We report calculated elastic constant C12, maximum zone-centre phonon frequency without LO shift and elastic constant C13 for 10 crystals that contain titanium. Calculations used PET-OMat-S in UPET. The mean atomic masses listed are formula-based values, not calculation results.

```
crystal,structure,C12 (GPa),mean atomic mass (u),"max. phonon at Γ, no LO shift (cm⁻¹)",C13 (GPa)
TiCu,R-3m,87.7,55.7,242.88,88.41
TiGaRu2,P4/mmm,163.8,79.9,253.92,140.31
TiTaCuRu,P4mm,135.3,98.4,278.89,153.97
Ti3AlCu2,P4/mmm,102.1,49.6,313.76,103.54
Ti2MnFe,P4/mmm,105.3,51.6,335.22,100.53
CaTiCo10,P6/mmm,140.7,56.4,342.13,95.01
TiAl5Rh,P4/mmm,53.4,40.8,358.06,77.47
Zr3Ti3SiGe2,P-62m,85.1,65.6,429.13,91.55
ZrHfTiN3,I4mm,199.3,59.9,596.91,127.73
TiFeBi2O6,R-3,100.7,61.8,643.88,52.11
```

TiTaCuRu has the highest elastic constant C13 in the table (153.97 GPa), and TiFeBi2O6 has the lowest elastic constant C13 (52.11 GPa). A higher elastic constant C13 is mostly accompanied by a higher elastic constant C12. TiTaCuRu deviates from this trend: its elastic constant C13 (153.97 GPa) exceeds that of ZrHfTiN3 (127.73 GPa), yet its elastic constant C12 (135.3 GPa) is lower than that of ZrHfTiN3 (199.3 GPa).